## Table of band gap and electron affinity for films with (001) faces

We list 12 films with (001) faces in the table below. Each row shows the band gap and electron affinity of one crystal. These values were computed with r2SCAN in VASP. All structures had already been relaxed with PBE. This is a different method from the one used for the values.

\begin{tabular}{lrrrr}
\hline
crystal & crystal structure & film & band gap (eV) & electron affinity (eV) \\
\hline
SiGeO4(001) & P2/c & 4.7 Å & 4.3 & 4.05 \\
ScAlO3(001) & Pnma & 7.5 Å & 4.2 & 2.61 \\
MgH2(001) & rutile & 12.0 Å & 4.0 & 1.73 \\
MgTiO3(001) & C2/m & 17.8 Å & 2.5 & 5.89 \\
TaNO(001) & P2\_1/c & 10.3 Å & 2.2 & 5.03 \\
AgCl(001) & rock salt & 11.2 Å & 1.6 & 4.20 \\
Ta3N5(001) & Cmcm & 10.3 Å & 1.5 & 3.43 \\
MgTiN2(001) & Pnma & 10.7 Å & 1.5 & 2.66 \\
ZnAs(001) & Pbca & 3.8 Å & 1.3 & 3.61 \\
Sc2AlN3(001) & I4/mmm & 6.5 Å & 1.2 & 1.93 \\
CdSb(001) & Pbca & 8.7 Å & 1.0 & 3.71 \\
PtSiS(001) & P2\_13 & 11.7 Å & 0.7 & 4.94 \\
\hline
\end{tabular}

In this table, the band gap and the electron affinity show no clear relation. The electron affinity ranges from 1.73 eV for MgH2(001) to 5.89 eV for MgTiO3(001).